Results for crystals that contain antimony: Poisson's ratio and Young's modulus

The table below lists the Poisson's ratio and Young's modulus of 9 crystals that contain antimony, all calculated with MACE-MPA-0+D3(BJ) in MACE 0.3.16.

```
crystal           Poisson's ratio  Young's modulus (GPa)
In3SbAs2 (Pm)               0.343                     47
Ga2In4Sb3P3 (Cm)            0.321                     62
GaAlSb2 (Cm)                0.305                     68
Nb2BiSbCl16 (C2)            0.305                     11
AlGa5Sb2As4 (P1)            0.295                     79
Sb2Te2Se (R3m)              0.294                     47
Bi5SbTe2S7 (Cm)             0.292                     41
In3Sb3SeS8 (Cm)             0.289                     52
Ga2SbP (Pmc2_1)             0.280                     94
```

If you compare the Poisson's ratio with the Young's modulus crystal by crystal, no clear trend appears. The Poisson's ratio ranges from 0.280 for Ga2SbP up to 0.343 for In3SbAs2. Averaged over the 3 crystals that contain indium, the Poisson's ratio is 0.318. For the remaining crystals the average is 0.295. Not every crystal in this list is necessarily one that can be made. Calculations of this kind cannot settle that question, and some of the crystals exist only on paper.